We calculate the density, minimum optical phonon frequency, mean nearest-neighbour distance and maximum zone-centre phonon frequency without LO shift of 10 crystals of two elements with vdW-DF, using SIESTA, and collect the results in the table below.

\begin{tabular}{lrrrrr}
\hline
crystal & structure & density (g/cm³) & min. optical phonon at Γ (cm⁻¹) & mean nearest-neighbour distance (Å) & max. phonon at Γ, no LO shift (cm⁻¹) \\
\hline
MgZn2 & cubic Laves & 5.073 & 44.5 & 2.77 & 240 \\
TaAl & P4/mmm & 9.998 & 193.6 & 2.85 & 286 \\
CoSi & P2\_13 & 6.361 & 151.4 & 2.35 & 404 \\
CaF2 & Pnma & 3.263 & 86.4 & 2.36 & 411 \\
Li2Mg & cubic Laves & 1.052 & 126.7 & 2.93 & 507 \\
TaN & WC type & 14.447 & 501.6 & 2.26 & 521 \\
HfO2 & I4\_1/amd & 8.008 & 105.9 & 2.08 & 638 \\
WN & wurtzite & 13.427 & 85.1 & 2.02 & 686 \\
TiO2 & P4\_2/mnm & 4.040 & -130.5 & 1.98 & 763 \\
Al4C3 & R-3m & 2.854 & 172.5 & 1.99 & 836 \\
\hline
\end{tabular}

- Sorting by maximum zone-centre phonon frequency without LO shift, we find that the mean nearest-neighbour distance mostly falls as the maximum zone-centre phonon frequency without LO shift rises.
- A comparison of Li2Mg and MgZn2 runs against this tendency. Li2Mg has the higher maximum zone-centre phonon frequency without LO shift of the two (507 cm⁻¹ against 240 cm⁻¹), while its mean nearest-neighbour distance (2.93 Å) is larger than that of MgZn2 (2.77 Å).
- The largest value of the mean nearest-neighbour distance belongs to Li2Mg (2.93 Å) and the smallest to TiO2 (1.98 Å).

The table reports phonon frequencies, and negative values in it denote imaginary frequencies. These indicate that the crystal is not stable in the structure we compute.